Here we have 9 crystals that contain sulfur, and for each of them the minimum direct gap and volume per atom as calculated with PBE+D3(BJ). The calculations were run in VASP 6.6.1.

```
crystal      structure  minimum direct gap (eV)  volume per atom (Å³)
In8Te2Se3S3       P3m1                     0.15                 29.68
Bi2Sb2Te3S3        R3m                     0.42                 28.29
InS             P6_3mc                     0.78                 26.27
Al4Se3S            R3m                     2.21                 23.70
W3MoTe3Se4S         Pm                     0.82                 21.17
Zn8Se3S5          P3m1                     1.45                 20.62
ZnGa2S4          I-42m                     2.03                 20.34
W2SeS3            C2/m                     1.46                 18.07
Mo2SeS3          P-3m1                     1.58                 17.86
```

The minimum direct gap and the volume per atom tend to run against each other. Where the minimum direct gap is larger, the volume per atom is mostly smaller. One exception is Al4Se3S compared with W2SeS3. Although the minimum direct gap of Al4Se3S is larger, at 2.21 eV against 1.46 eV, its volume per atom of 23.70 Å³ is larger than the 18.07 Å³ of W2SeS3. Of all the crystals listed, In8Te2Se3S3 has the largest volume per atom (29.68 Å³) and Mo2SeS3 the smallest (17.86 Å³).